For each of 9 films that contain copper, the mean nearest-neighbour distance and work function were calculated with PBEsol, using GPAW 26.7.0, and are entered in the table.

```
crystal	crystal structure	film	mean nearest-neighbour distance (Å)	work function (eV)
CuAu2(001)	C2/c	6.8 Å	2.700	5.1
AlCu2Sn2(0001)	–	13 Å, Al at the surface	2.598	4.2
CuPdSn2(010)	Pnnm	7.0 Å	2.595	4.2
YCuAs2(100)	P4/nmm	5.8 Å	2.589	4.4
AlCuAg2(010)	Cm	7.4 Å	2.555	4.4
TiNbCu4(110)	Amm2	7.7 Å	2.497	3.9
AlCu(010)	P2_1/m	8.1 Å	2.449	4.3
AlNiCu(11-20)	P3m1	5.3 Å	2.374	4.3
SrCu2O3(100)	Pmmn	3.9 Å	1.942	4.5
```

The mean nearest-neighbour distance does not follow the work function in any obvious way across these crystals.